Calculated defect formation energy, outward shift of the neighbours and gap between filled and empty levels for point defects in crystals that contain arsenic

Here we collect 8 point defects in crystals that contain arsenic and list their defect formation energy, outward shift of the neighbours and gap between filled and empty levels. All values were calculated with r2SCAN, using VASP 6.6.1.

| crystal | crystal structure | defect | defect formation energy (eV) | mean outward shift of neighbours (Å) | gap between filled and empty levels (eV) |
|---|---|---|---|---|---|
| Al3As2P | I-4m2 | As-on-Al antisite (next to 4 As), cell of 30 atoms | 2.8 | 0.14 | 0.532 |
| Ga7Sb2As4P | R3m | Sb-on-As antisite (site 2 of 4), cell of 42 atoms | 0.5 | 0.13 | 0.073 |
| Al5AsP4 | I-4 | Al-on-As antisite, cell of 40 atoms | 4.4 | 0.11 | 0.508 |
| Cd2SiGeAs4 | I-4 | As-on-Cd antisite (site 1 of 2), cell of 32 atoms | 2.2 | -0.04 | 0.000 |
| Al3In3Sb4As2 | P3m1 | As-on-Sb antisite (site 2 of 4), cell of 48 atoms | -0.4 | -0.12 | 0.190 |
| Al2GaSb2As | Imm2 | Sb vacancy, cell of 29 atoms | 3.5 | -0.23 | 0.127 |
| Al2In3As2P3 | Cm | In vacancy (site 1 of 3), cell of 29 atoms | 4.4 | -0.27 | 0.000 |
| In3SbAs2 | Cm | In vacancy (site 1 of 6), cell of 23 atoms | 2.7 | -0.63 | 0.000 |

On the whole, outward shift of the neighbours and gap between filled and empty levels move in the same direction here. Crystals with a larger outward shift of the neighbours mostly show a larger gap between filled and empty levels. The tendency does not hold everywhere. Take the Sb-on-As antisite in Ga7Sb2As4P and the As-on-Sb antisite in Al3In3Sb4As2: the Sb-on-As antisite in Ga7Sb2As4P has the larger outward shift of the neighbours, 0.13 Å against -0.12 Å, but its gap between filled and empty levels of 0.073 eV is smaller than the 0.190 eV of the As-on-Sb antisite in Al3In3Sb4As2.

The defects are neutral, and their energies are for atoms exchanged with the pure elements.